# Crystals that contain cadmium: band gaps

We calculated the band gaps of 8 crystals that contain cadmium with rev-vdW-DF2, using Quantum ESPRESSO. The values are collected below. Structure relaxation was done earlier, with PBEsol. Mean atomic masses come directly from the formulas, not from the calculations.

| crystal | mean atomic mass (u) | band gap (eV) |
|---|---|---|
| Cd3Te2Se (Imm2) | 111.9 | 0.44 |
| Cd4CuAs3 (P-6m2) | 92.2 | 0.00 |
| CaCd2 (P6/mmm) | 88.3 | 0.00 |
| CdS (wurtzite) | 72.2 | 1.06 |
| ZnCd3S4 (Cm) | 66.4 | 1.19 |
| CdN2 (I4/mmm) | 46.8 | 3.17 |
| Mg2CdS3 (Cmc2_1) | 42.9 | 2.58 |
| CdCN2 (R-3m) | 38.1 | 2.24 |

The mean atomic mass and the band gap tend to move in opposite directions: where the mean atomic mass is higher, the band gap is usually smaller. CdN2 and CdCN2 break the pattern. CdN2 has the higher mean atomic mass, 46.8 u to 38.1 u, but its band gap is larger, 3.17 eV to 2.24 eV.